For 12 crystals of space group Pm that contain germanium, lattice parameter b and volume per atom were calculated with PBEsol in CP2K 2026.2 and are tabulated below.

```json
[
  {"crystal": "TiNiSiGe", "b (Å)": 2.9254, "volume per atom (Å³)": 14.2},
  {"crystal": "Zr2Ni2Si3Ge", "b (Å)": 2.9526, "volume per atom (Å³)": 15.2},
  {"crystal": "Co3PtSi2Ge2", "b (Å)": 3.3031, "volume per atom (Å³)": 13.1},
  {"crystal": "Co3PtGe4", "b (Å)": 3.4128, "volume per atom (Å³)": 13.9},
  {"crystal": "Hf2GeSn3N8", "b (Å)": 3.4226, "volume per atom (Å³)": 16.0},
  {"crystal": "Co2Pt2SiGe3", "b (Å)": 3.5451, "volume per atom (Å³)": 14.3},
  {"crystal": "Ni3PtGe4", "b (Å)": 3.5534, "volume per atom (Å³)": 14.3},
  {"crystal": "Pd2Pt6Si7Ge", "b (Å)": 3.6054, "volume per atom (Å³)": 15.1},
  {"crystal": "Pt4SiGe3", "b (Å)": 3.7096, "volume per atom (Å³)": 16.2},
  {"crystal": "HfTi3Si2Ge2", "b (Å)": 3.7205, "volume per atom (Å³)": 15.9},
  {"crystal": "Si3Ge3SnC", "b (Å)": 3.7824, "volume per atom (Å³)": 20.3},
  {"crystal": "SiGe4Sn2Pb", "b (Å)": 4.3048, "volume per atom (Å³)": 28.5}
]
```

Where the volume per atom is larger, the lattice parameter b is usually larger too. The trend does not hold for Hf2GeSn3N8 and Pd2Pt6Si7Ge: with a larger volume per atom (16.0 Å³ against 15.1 Å³), Hf2GeSn3N8 has a smaller lattice parameter b (3.4226 Å against 3.6054 Å). Averaged over the 3 crystals that contain tin, the volume per atom is 21.6 Å³. The remaining crystals average 14.7 Å³. Despite similar volumes per atom, 14.2 Å³ and 14.3 Å³, the lattice parameter b of TiNiSiGe (2.9254 Å) differs clearly from that of Ni3PtGe4 (3.5534 Å). The volume per atom is largest for SiGe4Sn2Pb, at 28.5 Å³, and smallest for Co3PtSi2Ge2, at 13.1 Å³.